I ran LDA calculations in VASP 6.6.1 for 12 crystals that contain lithium, and the table collects the resulting band gaps. The atomic positions and cells had been relaxed with PBE+D3(BJ) before I ran these calculations. Unlike the other values, the mean atomic mass comes straight from the chemical formula.

| crystal | structure | band gap (eV) | mean atomic mass (u) |
|---|---|---|---|
| Li2NbPS6 | R3 | 0.664 | 33 |
| LiPH2O2 | C2/m | 4.837 | 12 |
| Li3AgAuH5 | Imm2 | 0.285 | 33 |
| Li3AgAuCl5 | Imm2 | 0.840 | 50 |
| LiInI2Br2 | P2/m | 1.280 | 89 |
| LiAuIBr | P3m1 | 0.503 | 103 |
| LiGaSeS | P3m1 | 0.000 | 47 |
| Li3AgAuF5 | Imm2 | 0.000 | 42 |
| LiScS2 | P3m1 | 0.664 | 29 |
| LiTi3S6 | P-3m1 | 0.000 | 34 |
| Li3AgAuBr5 | Imm2 | 0.784 | 73 |
| LiGaCl4 | C2/m | 2.918 | 36 |

There is no obvious pattern connecting the mean atomic mass with the band gap in this set. Down the group, the band gap changes without a consistent direction: Li3AgAuF5 0.000 eV, Li3AgAuCl5 0.840 eV, Li3AgAuBr5 0.784 eV.